The table below lists the band gaps of 16 crystals of space group P3m1, calculated with PBE+D3 in Quantum ESPRESSO. These values refer to structures relaxed beforehand with PBE. Note that the mean atomic mass column comes from the chemical formula, not from the calculations.

```
crystal   mean atomic mass (u)  band gap (eV)
GaIn5Sb6                   115           0.00
Mg2SeS                      40           2.76
GaAl3N4                     26           3.13
GaInSb2                    107           0.00
In2SbP                      96           0.00
GaInP2                      62           0.49
Al2AsP                      40           1.60
Si5SnC6                     28           0.77
Mg3ZnO4                     25           2.15
GaInAs2                     84           0.00
GaInN2                      53           0.21
In2AsP                      84           0.00
AlB2P3                      24           0.22
GaIn5As6                    91           0.00
Ga2AsP                      61           0.70
Si4SnC5                     29           0.88
```

Going down the group in the series Al2AsP 1.60 eV, Ga2AsP 0.70 eV, In2AsP 0.00 eV, the band gap decreases at every step. Crystals with a higher mean atomic mass tend to have a smaller band gap, although the trend is not strict. An exception is Mg2SeS: its mean atomic mass (40 u) is higher than that of AlB2P3 (24 u), yet its band gap (2.76 eV) is larger than that of AlB2P3 (0.22 eV).